# Results for crystals that contain germanium: formation energy, mean nearest-neighbour distance and estimated Vickers hardness

This table holds the formation energy, mean nearest-neighbour distance and estimated Vickers hardness of 7 crystals that contain germanium. All values were computed in UPET 0.3.1 at the PET-MAD-S 1.6 level.

| crystal | formation energy (eV/atom) | mean nearest-neighbour distance (Å) | estimated Vickers hardness (GPa) |
|---|---|---|---|
| SiGeSnN4 (P2_1/m) | -0.369 | 1.805 | 9.7 |
| Ge5SnN8 (R-3m) | 0.000 | 1.941 | 23.3 |
| Ge5SnN8 (F-43m) | -0.023 | 1.959 | 21.3 |
| Si5Ge (P3m1) | 0.003 | 2.361 | 8.1 |
| SiGe (Pmma) | 0.002 | 2.385 | 7.2 |
| Si7GeSn4 (Cm) | 0.129 | 2.448 | 5.4 |
| GeSn (wurtzite) | 0.032 | 2.661 | 4.1 |

- The estimated Vickers hardness ranges from 4.1 GPa for GeSn up to 23.3 GPa for Ge5SnN8 (R-3m).
- As a tendency, the crystals with the larger mean nearest-neighbour distances are those with the lower estimated Vickers hardnesses, with some exceptions.
- Ge5SnN8 (R-3m) and SiGeSnN4 go the other way. Although the mean nearest-neighbour distance of Ge5SnN8 (R-3m) is larger (1.941 Å versus 1.805 Å), its estimated Vickers hardness of 23.3 GPa is higher than the 9.7 GPa found for SiGeSnN4.
- Averaged over the 3 crystals that contain nitrogen, the estimated Vickers hardness is 18.1 GPa. Over the rest it is 6.2 GPa.